Crystals of space group Imma: volume per atom, density and Young's modulus

We ran EAM calculations in LAMMPS for 8 crystals of space group Imma, and the table gives their volume per atom, density and Young's modulus.

<table>
<tr><th>crystal</th><th>volume per atom (Å³)</th><th>density (g/cm³)</th><th>Young's modulus (GPa)</th></tr>
<tr><td>TaW</td><td>16.835</td><td>17.991</td><td>275.3</td></tr>
<tr><td>FeNi2Pt</td><td>11.636</td><td>13.140</td><td>162.2</td></tr>
<tr><td>ZrTaW</td><td>19.557</td><td>12.906</td><td>208.5</td></tr>
<tr><td>TaCoCu</td><td>13.163</td><td>12.759</td><td>176.1</td></tr>
<tr><td>NiPd</td><td>13.170</td><td>10.409</td><td>133.9</td></tr>
<tr><td>AlCuAg</td><td>16.144</td><td>6.802</td><td>74.8</td></tr>
<tr><td>ZrAlAg</td><td>18.610</td><td>6.724</td><td>95.5</td></tr>
<tr><td>TiAlCu</td><td>15.207</td><td>5.037</td><td>80.9</td></tr>
</table>

- The density and the Young's modulus tend to rise together: a higher density usually comes with a higher Young's modulus.
- An exception appears with FeNi2Pt (density 13.140 g/cm³, Young's modulus 162.2 GPa) and ZrTaW (density 12.906 g/cm³, Young's modulus 208.5 GPa): the crystal with the higher density, FeNi2Pt, has the lower Young's modulus.
- Of all entries, TaW has the highest Young's modulus (275.3 GPa) and AlCuAg the lowest Young's modulus (74.8 GPa).